# Band gaps for a set of crystals that contain tantalum

Below are 7 crystals that contain tantalum. Their band gaps come from r2SCAN calculations run in the unnamed code. The crystal structures were relaxed beforehand with PBE+D3(BJ), a different method from the one used for these values. The mean atomic mass is not a calculated result. It follows directly from the formula.

| crystal | structure | band gap (eV) | mean atomic mass (u) |
|---|---|---|---|
| TaAsCl | R3m | 0.000 | 97 |
| TaMoSe2S2 | P-6m2 | 0.000 | 83 |
| TaMo2SnSe4S4 | P3m1 | 0.000 | 78 |
| Ta2NiP3F3 | Cm | 0.253 | 63 |
| TaSbBr8 | P2/m | 0.455 | 94 |
| TaSbCl8 | P2/m | 0.798 | 59 |
| TaSbF8 | P2/m | 2.643 | 45 |

Replacing one element by the next heavier one of its group lowers the band gap each time: TaSbF8 2.643 eV, TaSbCl8 0.798 eV, TaSbBr8 0.455 eV. Crystals with a larger band gap mostly have a lower mean atomic mass, though not in every case.

TaSbBr8 and TaMo2SnSe4S4 go the other way. Although the band gap of TaSbBr8 is larger (0.455 eV versus 0.000 eV), its mean atomic mass of 94 u is higher than the 78 u found for TaMo2SnSe4S4. Split by whether they contain antimony, the crystals give mean band gaps of 1.299 eV (the 3 that do) and 0.063 eV (the rest).